## Computed gap between filled and empty levels, maximum atomic spin moment and change in volume per atom of selected point defects in crystals that contain bismuth

The gap between filled and empty levels, maximum atomic spin moment and change in volume per atom of 12 point defects in crystals that contain bismuth were obtained from PBE calculations performed with VASP 6.6.1 and are collected in the table.

```
crystal    crystal structure                      defect  gap between filled and empty levels (eV)  max. spin moment of an atom (μB)  change in volume (%)
Fe2BiSbO6                 R3  Pb-doped, cell of 40 atoms                                     0.498                             3.758                  8.01
LiScBi2O7                 C2                     7.14% N                                     0.497                             0.672                  1.15
AlBi3O6                   R3  Ge-doped, cell of 30 atoms                                     0.423                             0.277                 −0.28
BiFeO3                   R3c  Mn-doped, cell of 30 atoms                                     0.183                             3.716                 −0.26
BiSbO4                  C2/c                      25% Pb                                     0.152                             0.226                  1.53
K6BiSbS8                  Cm                    16.7% Sr                                     0.117                             0.149                 −2.03
YBi2ClO4              P4/mmm  Ti-doped, cell of 32 atoms                                     0.028                             0.639                 −1.55
Bi2SeO2               I4/mmm  As-doped, cell of 25 atoms                                     0.000                             0.229                  0.67
Li2NbBiO6                R-3  Sn-doped, cell of 40 atoms                                     0.000                             0.081                 −0.70
LiBiF6                   R-3  Hf-doped, cell of 32 atoms                                     0.000                             0.130                  2.65
DyBi2ClO4             P4/mmm  Zn-doped, cell of 32 atoms                                     0.000                             4.946                 −1.81
Mn2BiSbO6                 R3  Cr-doped, cell of 30 atoms                                     0.000                             3.804                 −0.62
```

Within this table, the gap between filled and empty levels shows no recognisable trend with the maximum atomic spin moment. Among the crystals listed, the maximum atomic spin moment is largest for Zn-doped DyBi2ClO4, at 4.946 μB, and smallest for Sn-doped Li2NbBiO6, at 0.081 μB.